**Table of transverse speed of sound and Young's modulus: crystals of space group Pmm2**

Calculated with MACE-MPA-0 in MACE 0.3.16: transverse speed of sound and Young's modulus of 13 crystals of space group Pmm2.

```
crystal,transverse speed of sound (km/s),Young's modulus (GPa)
Hf2TiNbSi8,4.0,251.7
NaLaSn2O6,3.4,184.0
Sr2ZrHfO6,3.1,157.6
Fe3Co5,3.1,210.7
Fe2CoNi4Pt,3.1,256.7
TiTaSi2,2.4,123.6
MgZn3Se4,2.2,60.1
TiNbPb2O6,2.2,98.2
NiCu5Sn2,2.1,106.6
Ti2CuPd,2.1,88.6
SnPbSeS,1.4,35.8
SrHgPCl,1.4,24.8
CsRb5Au2Ge8,1.4,22.8
```

The table shows a tendency: a higher transverse speed of sound goes mostly with a higher Young's modulus. The tendency does not always hold. For NaLaSn2O6, the transverse speed of sound is higher than for Fe2CoNi4Pt (3.4 km/s against 3.1 km/s), and still its Young's modulus is lower (184.0 GPa against 256.7 GPa). The Young's modulus ranges from 22.8 GPa for CsRb5Au2Ge8 to 256.7 GPa for Fe2CoNi4Pt.